This table covers 8 crystals that contain oxygen. The columns give maximum atomic spin moments, calculated with BLYP using SIESTA 5.4.2. The geometries used here were relaxed with PBEsol first. The formula of each crystal fixes its mean atomic mass. The calculations play no part in it.

```
crystal        structure  mean atomic mass (u)  max. spin moment of an atom (μB)
CdNi2O4         I4_1/amd                  42.0                               0.8
Ta2FeRuPb4O12     I4/mmm                  77.0                               3.7
CdNi2O4           spinel                  42.0                               0.8
MgCr2O4           spinel                  27.5                               2.8
YCrO3               Pnma                  37.8                               2.6
MnCuSO                Cm                  41.6                               3.7
NbRuO4              Cmmm                  43.0                               0.0
TiTaO4              R-3m                  48.8                               0.8
```

In these data, the mean atomic mass does not follow the maximum atomic spin moment in any clear way.